Crystals that contain lithium, c-axis lattice thermal conductivity at 300 K and volume per atom

Calculated c-axis lattice thermal conductivity at 300 K and volume per atom of 8 crystals that contain lithium are given below. Method: PBEsol. Program: Quantum ESPRESSO 7.5. Mean atomic masses are taken from the formulas, not from the calculations.

\begin{tabular}{lrrrr}
\hline
crystal & structure & mean atomic mass (u) & c-axis lattice thermal conductivity at 300 K (W/(m K)) & volume per atom (Å³) \\
\hline
LiScS2 & R-3m & 29 & 2.45 & 17.254 \\
CaLi2SiO4 & I-42m & 18 & 5.24 & 10.171 \\
Li2SnN2 & P-3m1 & 32 & 5.97 & 9.998 \\
LiPbBO4 & I-4 & 41 & 5.98 & 11.675 \\
Li2HfN2 & P-3m1 & 44 & 6.65 & 9.823 \\
Li4SeS & P4/mmm & 23 & 6.97 & 16.272 \\
LiAlO2 & R-3m & 16 & 10.00 & 8.064 \\
LiSiBO4 & I-4 & 16 & 23.10 & 9.469 \\
\hline
\end{tabular}

The c-axis lattice thermal conductivity at 300 K of LiSiBO4, 23.10 W/(m K), is the highest in the table. That of LiScS2, 2.45 W/(m K), is the lowest. Crystals with a larger volume per atom mostly have a lower c-axis lattice thermal conductivity at 300 K.

Against the tendency: volume per atom 16.272 Å³ for Li4SeS and 9.998 Å³ for Li2SnN2, c-axis lattice thermal conductivity at 300 K 6.97 W/(m K) and 5.97 W/(m K). The c-axis lattice thermal conductivity at 300 K of Li4SeS is thus higher despite its larger volume per atom. The mean c-axis lattice thermal conductivity at 300 K is 11.08 W/(m K) among the 4 crystals that contain oxygen and 5.51 W/(m K) among the others.